The values in this table come from PBEsol calculations in VASP and cover the formation energy and effective electron mass of 7 crystals of space group P6_3/mmc. Unlike the other columns, the mean atomic mass requires no calculation beyond the formula.

```
crystal,mean atomic mass (u),formation energy (eV/atom),electron mass (mₑ)
Ba3CaNb2O9,52,-3.045,1.0
CsMgBr3,79,-1.810,0.3
Rb3Mo2Cl9,55,-1.444,2.1
NaNbSe2,68,-1.042,0.5
LiTaTe2,111,-0.573,0.4
K5AuAs2,68,-0.421,0.2
K2LiAs,40,-0.414,0.1
```

In general, the effective electron mass falls as the formation energy rises, although not in every case. NaNbSe2 departs from this tendency: its formation energy is higher than that of CsMgBr3 (-1.042 eV/atom against -1.810 eV/atom), yet its effective electron mass is larger (0.5 mₑ against 0.3 mₑ).